Point defects in crystals that contain vanadium: distance to the site's neighbours, maximum atomic spin moment and change in volume per atom

All distance to the site's neighbours, maximum atomic spin moment and change in volume per atom values in the following table come from PBE+D3(BJ) calculations in VASP. The table covers 9 point defects in crystals that contain vanadium.

| crystal | crystal structure | defect | mean distance to neighbours (Å) | max. spin moment of an atom (μB) | change in volume (%) |
|---|---|---|---|---|---|
| VSn4Se5S5 | Cm | 10% Cl | 2.71 | 1.6 | 1.3 |
| V2TeSeS2 | P3m1 | 25% Sc | 2.77 | 0.9 | 5.9 |
| TaVSe4 | P-6m2 | 6.25% Sb, −0.8% biaxial strain in the (0001) plane | 2.71 | 0.9 | -0.6 |
| VMoSeS3 | P3m1 | 8.33% P | 2.36 | 0.8 | -0.5 |
| VS2 | CdI2 type | 12.5% Sb | 2.75 | 0.7 | 2.5 |
| VMoTe2S2 | P-6m2 | 25% As | 2.54 | 0.6 | 1.1 |
| VSe2 | CdI2 type | As-doped, cell of 27 atoms | 2.50 | 0.6 | -1.4 |
| VAsO5 | Pmn2_1 | Mo-doped, cell of 28 atoms | 1.91 | 0.6 | -2.4 |
| VWS4 | P-6m2 | 25% Br | 2.51 | 0.0 | 5.3 |

The largest distance to the site's neighbours in the table belongs to V2TeSeS2 with 25% Sc (2.77 Å), the smallest to Mo-doped VAsO5 (1.91 Å). A larger distance to the site's neighbours tends to come with a larger change in volume per atom here, although the pattern is not strict.

Not every pair fits. The change in volume per atom of TaVSe4 with 6.25% Sb is smaller than that of VWS4 with 25% Br (-0.6 % against 5.3 %), although the distance to the site's neighbours of TaVSe4 with 6.25% Sb is larger (2.71 Å against 2.51 Å). Among the 6 crystals that contain sulfur, the distance to the site's neighbours averages 2.61 Å. The remaining crystals average 2.37 Å. V2TeSeS2 with 25% Sc and VS2 with 12.5% Sb have nearly the same distance to the site's neighbours (2.77 Å and 2.75 Å) but clearly different changes in volume per atom (5.9 % and 2.5 %).